The following 6 crystals that contain oxygen are shown with band gaps. The calculations used PBE0@PBE and were run in GPAW. The structures were relaxed with PBE+D3(BJ) before these calculations. The mean atomic mass comes from the chemical formula, not from the calculations.

| crystal | structure | band gap (eV) | mean atomic mass (u) |
|---|---|---|---|
| BiSbBr2O2 | Imma | 3.182 | 87.1 |
| MgGeO3 | P4mm | 3.814 | 29.0 |
| IO3 | P-1 | 3.861 | 43.7 |
| ZrTe2O8 | P-3m1 | 5.220 | 43.1 |
| Li2H2SO | Pm | 5.369 | 10.7 |
| LiHO | P4/nmm | 6.934 | 8.0 |

LiHO has the largest band gap in the table, 6.934 eV. BiSbBr2O2 has the smallest band gap, 3.182 eV. Most pairs of crystals follow one pattern. The one with the higher mean atomic mass has the smaller band gap. Not every pair fits. For IO3 the mean atomic mass is 43.7 u, for MgGeO3 it is 29.0 u, so IO3 has the higher mean atomic mass. Its band gap, 3.861 eV, is still larger than that of MgGeO3, 3.814 eV.